This memo covers 8 crystals with the cubic perovskite structure. Their degree of spin polarisation near the Fermi level and density of states near the Fermi level were calculated with FLEUR MaX-R8.1 using PW91, and the results are tabulated below. The geometries used here are those obtained from an earlier relaxation with PBE. The mean atomic mass is derived from the formula, not from the calculations.

```
crystal  degree of spin polarisation (%)  DOS within 0.2 eV of the Fermi level (states/eV per atom)  mean atomic mass (u)
SrVO3                              12.60                                                      0.339                 37.31
BaVO3                              19.28                                                      0.375                 47.25
BiFeO3                             58.74                                                      0.537                 62.56
SrRuO3                              5.74                                                      0.437                 47.34
LaCoO3                             79.21                                                      0.830                 49.17
BaRuO3                              4.42                                                      0.469                 57.28
CaRuO3                              6.74                                                      0.422                 37.83
RuBiO3                             45.17                                                      0.749                 71.61
```

A higher mean atomic mass tends to go with a higher density of states near the Fermi level, although not in every case. Compare BiFeO3 with LaCoO3: mean atomic mass 62.56 u against 49.17 u, density of states near the Fermi level 0.537 states/eV per atom against 0.830 states/eV per atom. Here the higher mean atomic mass comes with a lower density of states near the Fermi level, contrary to the tendency.